## Calculated formation energies of crystals that contain hafnium

Calculations with PBEsol in GPAW give the formation energies listed below for 12 crystals that contain hafnium. The column of mean atomic mass requires no calculation, as it is determined by the formula. These calculations say nothing about whether each crystal can be made. Some of them exist only on paper.

| crystal | formation energy (eV/atom) | mean atomic mass (u) |
|---|---|---|
| Zr2HfSiO8 (C222) | -3.21 | 43 |
| ZrHfSiPbO8 (I-4m2) | -2.55 | 53 |
| HfCdO3 (Cm) | -2.45 | 68 |
| HfRuSn2O6 (Fm-3m) | -1.68 | 61 |
| ZrHfTaN3 (P3m1) | -1.65 | 82 |
| Hf2MoN3 (P-3m1) | -1.35 | 82 |
| HfTi2SiS8 (Pmmm) | -1.07 | 47 |
| Hf2VRu (P4/mmm) | -0.28 | 127 |
| ZrHf3Cu2 (Cm) | -0.08 | 126 |
| ZrHfAlNi (F-43m) | 0.02 | 89 |
| HfNb2 (cubic Laves) | 0.05 | 121 |
| Hf3Nb2 (P3m1) | 0.20 | 144 |

Among these crystals, the formation energy of Hf3Nb2 is the highest, at 0.20 eV/atom. That of Zr2HfSiO8 is the lowest, at -3.21 eV/atom. Crystals with a higher mean atomic mass tend to have a higher formation energy as well.

One exception concerns HfCdO3 and HfTi2SiS8. The mean atomic mass is higher for HfCdO3 (68 u) than for HfTi2SiS8 (47 u), while the formation energy of HfCdO3, at -2.45 eV/atom, is lower than that of HfTi2SiS8, at -1.07 eV/atom. Among the crystals listed, 4 contain oxygen. Their mean formation energy is -2.47 eV/atom, compared with -0.52 eV/atom for the rest.